Results for films with (0001) faces: electron affinity, band gap and ionisation energy

Each of the 7 films with (0001) faces in the table was calculated with HSE06@PBE in GPAW 26.7.0, and the rows give the resulting electron affinity, band gap and ionisation energy. All calculations start from structures that were relaxed earlier with r2SCAN.

| crystal | crystal structure | film | electron affinity (eV) | band gap (eV) | ionisation energy (eV) |
|---|---|---|---|---|---|
| ZnSnO3(0001) | R-3 | 9.4 Å | 4.33 | 3.9 | 8.2 |
| Lu2S3(0001) | R-3c | 9.0 Å | 4.22 | 3.6 | 7.8 |
| SiO2(0001) | P3_221 | 10.9 Å | 3.96 | 5.8 | 9.7 |
| BeF2(0001) | P3_121 | 7.0 Å | 2.12 | 9.5 | 11.6 |
| Na3Sb(0001) | P6_3/mmc | 19.1 Å | 2.07 | 1.1 | 3.1 |
| La2O3(0001) | P-3m1 | 12.1 Å | 1.03 | 5.6 | 6.6 |
| C(0001) | P6_3/mmc | 8.3 Å, H-capped | 0.66 | 3.2 | 3.9 |

As a rule, where the ionisation energy is higher, the band gap is larger too. The tendency does not hold for ZnSnO3(0001) compared with La2O3(0001). With 8.2 eV its ionisation energy is higher than the 6.6 eV of La2O3(0001), while its band gap of 3.9 eV is smaller than 5.6 eV.